Computed electron affinity, ionisation energy and minimum direct gap for films with (001) faces

Calculations with PBE, performed in VASP 6.6.1, provide the electron affinity, ionisation energy and minimum direct gap of the 11 films with (001) faces shown below.

\begin{tabular}{lrrrrr}
\hline
crystal & crystal structure & film & electron affinity (eV) & ionisation energy (eV) & minimum direct gap (eV) \\
\hline
TiGe2O6(001) & C2 & 5.9 Å & 5.001 & 7.78 & 2.8 \\
KClO4(001) & – & 7 Å, O at the surface & 2.030 & 7.46 & 5.4 \\
LiCl(001) & rock salt & 15.4 Å & 1.216 & 7.10 & 5.9 \\
CdSnO3(001) & Pnma & 11.1 Å & 5.993 & 6.61 & 0.7 \\
TlCl(001) & rock salt & 9.8 Å & 2.703 & 5.60 & 2.9 \\
CdSe2(001) & Pa-3 & 10.1 Å & 4.332 & 4.95 & 0.9 \\
PdTe2(001) & Pa-3 & 6.6 Å & 4.691 & 4.87 & 0.4 \\
RuTe2(001) & Pa-3 & 9.7 Å & 4.312 & 4.76 & 0.5 \\
Ge(001) & diamond & 13.0 Å, H-capped & 4.027 & 4.64 & 0.6 \\
RbBiO2(001) & C2/c & 5.0 Å & 2.003 & 4.38 & 2.4 \\
Mg2ZnO3(001) & Immm & 4.5 Å & 3.541 & 3.91 & 0.4 \\
\hline
\end{tabular}

Separating the 3 crystals that contain chlorine from the rest gives mean minimum direct gap values of 4.7 eV and 1.1 eV respectively. In most cases, a crystal with a higher ionisation energy than another also has the larger minimum direct gap of the two. Against this tendency, the minimum direct gap of PdTe2(001) is smaller than that of RbBiO2(001), 0.4 eV as opposed to 2.4 eV, even though PdTe2(001) has the higher ionisation energy of the two (4.87 eV as opposed to 4.38 eV). In the case of TiGe2O6(001) and LiCl(001), too, the expected relation does not hold. The ionisation energy of TiGe2O6(001) is higher (7.78 eV versus 7.10 eV for LiCl(001)), but the minimum direct gap of TiGe2O6(001) is smaller (2.8 eV versus 5.9 eV).